Maximum atomic spin moment and band gap on the k-point mesh for a set of crystals of space group Cmcm

The table below gives maximum atomic spin moment and band gap on the k-point mesh for 12 crystals of space group Cmcm, calculated with r2SCAN using VASP. The structures used here are not relaxed with the same method. They were relaxed earlier with PBE+U. Zero stands for any gap under 0.1 eV. No calculation went into the mean atomic mass. It is derived from the formula of each crystal.

```
crystal     mean atomic mass (u)  max. spin moment of an atom (μB)  gap on the k-point mesh (eV)
LiV2AgF8                    30.7                              1.90                          1.27
K3MnPdO4                    38.1                              3.60                          1.37
RbZrNiF7                    36.8                              1.79                          3.06
Rb3CoPdO4                   54.0                              1.76                          0.98
ZrInNiF7                    39.8                              1.79                          2.37
NiAu2F5                     68.5                              1.76                          0.00
FeNO4                       22.3                              4.11                          0.83
NaVCoO4                     28.1                              2.67                          0.00
Ca3CrIr2O9                  46.7                              2.64                          0.00
VCuGeO4                     35.9                              1.92                          0.48
ScCoF5                      28.4                              2.79                          1.89
Cs2VF6                      47.9                              0.96                          0.82
```

Of the crystals listed, FeNO4 has the largest maximum atomic spin moment (4.11 μB) and Cs2VF6 the smallest (0.96 μB). As a rule, the maximum atomic spin moment is smaller where the mean atomic mass is higher. This is a tendency, not a strict law. K3MnPdO4 and LiV2AgF8 are an example where the tendency fails: the mean atomic mass of K3MnPdO4 is higher (38.1 u against 30.7 u), and still its maximum atomic spin moment, 3.60 μB, is larger than the 1.90 μB found for LiV2AgF8. A further exception is Ca3CrIr2O9. Its mean atomic mass is higher than that of RbZrNiF7 (46.7 u against 36.8 u), but its maximum atomic spin moment is larger (2.64 μB against 1.79 μB). On average, the maximum atomic spin moment is 1.83 μB for the 6 crystals that contain fluorine, and 2.78 μB for the rest.